Results for crystals that contain phosphorus: maximum zone-centre phonon frequency without LO shift and longitudinal speed of sound

The table lists the maximum zone-centre phonon frequency without LO shift and longitudinal speed of sound of 13 crystals that contain phosphorus, which I calculated with SevenNet-l3i5 in SevenNet 0.13.0.

```
crystal,structure,"max. phonon at Γ, no LO shift (cm⁻¹)",longitudinal speed of sound (km/s)
BP,zinc blende,600.4,8.4
AlP,zinc blende,393.6,7.8
Ti4P2C,P-62m,574.1,7.5
NbP,WC type,372.8,7.4
Al4AsP3,P-4m2,424.9,7.1
ZrFeP,P-62m,380.3,6.7
Ga7SbAs2P4,Cm,337.3,4.9
SrAlP,P4/nmm,498.3,4.9
Al2BiP,R-3m,276.8,4.2
Gd2PSe,R-3m,259.6,4.1
Ni2PI,Pmn2_1,333.4,3.9
In2SbP,R3m,295.9,3.7
Cs2CuPBr6,P4/mmm,227.9,3.0
```

BP has the highest longitudinal speed of sound in the table (8.4 km/s), and Cs2CuPBr6 has the lowest longitudinal speed of sound (3.0 km/s). In general, where the longitudinal speed of sound is higher, the maximum zone-centre phonon frequency without LO shift tends to be higher too. NbP and SrAlP go against this. NbP has the higher longitudinal speed of sound of the two (7.4 km/s against 4.9 km/s), but its maximum zone-centre phonon frequency without LO shift of 372.8 cm⁻¹ is lower than the 498.3 cm⁻¹ of SrAlP. For Ti4P2C the longitudinal speed of sound is 7.5 km/s and the maximum zone-centre phonon frequency without LO shift 574.1 cm⁻¹. For NbP the longitudinal speed of sound is similar at 7.4 km/s, but the maximum zone-centre phonon frequency without LO shift is clearly different at 372.8 cm⁻¹.